Computed ionisation energy, electron affinity and band gap across sheets that contain selenium

For 12 sheets that contain selenium, we calculated the ionisation energy, electron affinity and band gap using r2SCAN as implemented in GPAW, and the results are collected here. The crystal structures were relaxed beforehand with r2SCAN+D3(BJ).

| crystal | form | ionisation energy (eV) | electron affinity (eV) | band gap (eV) |
|---|---|---|---|---|
| Sn4TeSe4S3 | single layer | 6.263 | 5.2 | 1.017 |
| SnSe2 | single layer | 6.336 | 5.2 | 1.126 |
| Bi2Se3 | 3 layers | 5.761 | 5.0 | 0.718 |
| HfSe2 | 4 layers | 5.871 | 5.0 | 0.855 |
| Hf2TeSeS2 | single layer | 5.172 | 4.8 | 0.357 |
| MoTeSe | 4 layers | 5.109 | 4.5 | 0.623 |
| BiSbTe2Se | single layer | 5.287 | 4.4 | 0.932 |
| Pt2SnSe4S2 | single layer | 6.272 | 4.3 | 1.927 |
| NbSeSBr2 | single layer | 5.819 | 4.3 | 1.482 |
| InSe | single layer | 6.239 | 4.2 | 2.026 |
| AlSe | single layer | 6.056 | 3.7 | 2.315 |
| GaSe | single layer | 6.072 | 3.5 | 2.590 |

Among these crystals, SnSe2 has the highest ionisation energy (6.336 eV) and MoTeSe the lowest (5.109 eV). The band gap and the ionisation energy broadly rise together: where the band gap is larger, the ionisation energy is mostly higher. An exception appears for AlSe and SnSe2, where AlSe has the larger band gap (2.315 eV against 1.126 eV) but a lower ionisation energy (6.056 eV against 6.336 eV). For the 4 crystals that contain tellurium, the ionisation energy averages 5.458 eV. The other crystals average 6.053 eV.